I calculated the maximum zone-centre phonon frequency without LO shift and mean nearest-neighbour distance of 13 crystals of space group P-43m with MACE-MPA-0, using MACE, and collected the results in the table below. The mean atomic mass follows from the chemical formula alone, so it is not a computed result.

| crystal | mean atomic mass (u) | max. phonon at Γ, no LO shift (cm⁻¹) | mean nearest-neighbour distance (Å) |
|---|---|---|---|
| Na3LiBr4 | 49 | 256.21 | 2.70 |
| B4AsN3 | 20 | 825.53 | 1.70 |
| Mg3Zn3P4 | 39 | 307.77 | 2.51 |
| Cu4SeO | 58 | 508.27 | 1.92 |
| In3BN4 | 51 | 653.89 | 1.83 |
| MgIn4P4O | 62 | 392.82 | 2.36 |
| GeSn4C3 | 73 | 492.77 | 2.29 |
| Rb4SeS4 | 61 | 298.68 | 2.82 |
| Ga4AsN3 | 49 | 388.65 | 2.07 |
| La4MgP4O | 72 | 396.13 | 2.40 |
| ScIn3N4 | 56 | 594.13 | 2.14 |
| GeSn3Pb4 | 157 | 143.64 | 2.84 |
| Cd4Cu4AsP3 | 73 | 255.09 | 2.61 |

On the whole, a larger mean nearest-neighbour distance goes with a lower maximum zone-centre phonon frequency without LO shift in this table. This does not hold for GeSn4C3 and Ga4AsN3: GeSn4C3 has the larger mean nearest-neighbour distance of the two, 2.29 Å against 2.07 Å, and still the higher maximum zone-centre phonon frequency without LO shift, 492.77 cm⁻¹ against 388.65 cm⁻¹. Rb4SeS4 and Cd4Cu4AsP3 also go against the tendency. Rb4SeS4 has the larger mean nearest-neighbour distance (2.82 Å against 2.61 Å), yet its maximum zone-centre phonon frequency without LO shift of 298.68 cm⁻¹ is higher than that of Cd4Cu4AsP3, which is 255.09 cm⁻¹. Averaged over the 4 crystals that contain nitrogen, the maximum zone-centre phonon frequency without LO shift is 615.55 cm⁻¹. For the rest it is 339.04 cm⁻¹. Of all the crystals here, B4AsN3 has the highest maximum zone-centre phonon frequency without LO shift (825.53 cm⁻¹) and GeSn3Pb4 the lowest maximum zone-centre phonon frequency without LO shift (143.64 cm⁻¹).